# The Fermi velocity, density of states near the Fermi level, volume per atom and density of elemental crystals from calculation

The Fermi velocity, density of states near the Fermi level, volume per atom and density reported here for 8 elemental crystals are calculated values. I obtained them with SCAN, as implemented in VASP, and list them in the table.

```json
[
  {"crystal": "Ru", "structure": "Fmm2", "mean Fermi velocity (×10⁵ m/s)": 6.18, "DOS within 0.2 eV of the Fermi level (states/eV per atom)": 0.72, "volume per atom (Å³)": 13.5, "density (g/cm³)": 12.399},
  {"crystal": "Tc", "structure": "hcp", "mean Fermi velocity (×10⁵ m/s)": 5.44, "DOS within 0.2 eV of the Fermi level (states/eV per atom)": 0.95, "volume per atom (Å³)": 14.1, "density (g/cm³)": 11.543},
  {"crystal": "Co", "structure": "bcc", "mean Fermi velocity (×10⁵ m/s)": 5.29, "DOS within 0.2 eV of the Fermi level (states/eV per atom)": 0.85, "volume per atom (Å³)": 10.9, "density (g/cm³)": 8.958},
  {"crystal": "Sn", "structure": "bcc", "mean Fermi velocity (×10⁵ m/s)": 15.61, "DOS within 0.2 eV of the Fermi level (states/eV per atom)": 0.54, "volume per atom (Å³)": 26.6, "density (g/cm³)": 7.408},
  {"crystal": "In", "structure": "bcc", "mean Fermi velocity (×10⁵ m/s)": 15.46, "DOS within 0.2 eV of the Fermi level (states/eV per atom)": 0.45, "volume per atom (Å³)": 26.7, "density (g/cm³)": 7.149},
  {"crystal": "In", "structure": "P6/mmm", "mean Fermi velocity (×10⁵ m/s)": 12.25, "DOS within 0.2 eV of the Fermi level (states/eV per atom)": 0.45, "volume per atom (Å³)": 26.7, "density (g/cm³)": 7.129},
  {"crystal": "Si", "structure": "Pm-3m", "mean Fermi velocity (×10⁵ m/s)": 13.47, "DOS within 0.2 eV of the Fermi level (states/eV per atom)": 0.40, "volume per atom (Å³)": 15.8, "density (g/cm³)": 2.956},
  {"crystal": "Al", "structure": "hcp", "mean Fermi velocity (×10⁵ m/s)": 15.22, "DOS within 0.2 eV of the Fermi level (states/eV per atom)": 0.41, "volume per atom (Å³)": 16.3, "density (g/cm³)": 2.743}
]
```

I observe a general tendency for the volume per atom to be larger in crystals whose Fermi velocity is higher, with some exceptions. This does not hold for Al and In (P6/mmm). Although Al has the higher Fermi velocity (15.22 ×10⁵ m/s against 12.25 ×10⁵ m/s), its volume per atom (16.3 Å³) is smaller than that of In (P6/mmm) (26.7 Å³).